# Table of mean nearest-neighbour distance and density: crystals of space group C2

Below are 11 crystals of space group C2. Their mean nearest-neighbour distance and density come from MACE-MPA-0 calculations run in MACE. The mean atomic mass needs no calculation of the crystal. It is fixed by the chemical formula.

| crystal | mean nearest-neighbour distance (Å) | density (g/cm³) | mean atomic mass (u) |
|---|---|---|---|
| Mg3Zn3Al4N8 | 1.952 | 3.9 | 27 |
| ZrTiO4 | 1.952 | 4.2 | 34 |
| Si2Ge3SnN8 | 1.798 | 5.1 | 36 |
| HfSi2O6 | 1.664 | 3.7 | 37 |
| Li2HfMoO6 | 1.988 | 5.0 | 38 |
| HfTi5C2N2 | 2.115 | 6.5 | 47 |
| Ti2NiSi2Ge | 2.548 | 5.5 | 47 |
| Al2Ag2S3O | 2.131 | 3.8 | 48 |
| GaInAsP | 2.477 | 4.8 | 73 |
| AlGa2SbAs2 | 2.519 | 4.8 | 73 |
| RbTlBi2O4 | 2.291 | 6.8 | 96 |

The largest mean nearest-neighbour distance in the set belongs to Ti2NiSi2Ge at 2.548 Å, the smallest to HfSi2O6 at 1.664 Å. In most cases a crystal whose mean atomic mass is higher than another's also has a mean nearest-neighbour distance that is larger.

RbTlBi2O4 and Ti2NiSi2Ge go the other way. Although the mean atomic mass of RbTlBi2O4 is higher (96 u versus 47 u), its mean nearest-neighbour distance of 2.291 Å is smaller than the 2.548 Å found for Ti2NiSi2Ge. The tendency also breaks for HfSi2O6 and Mg3Zn3Al4N8. The mean atomic mass is higher for HfSi2O6 (37 u) than for Mg3Zn3Al4N8 (27 u), yet the mean nearest-neighbour distance is smaller for HfSi2O6 (1.664 Å) than for Mg3Zn3Al4N8 (1.952 Å).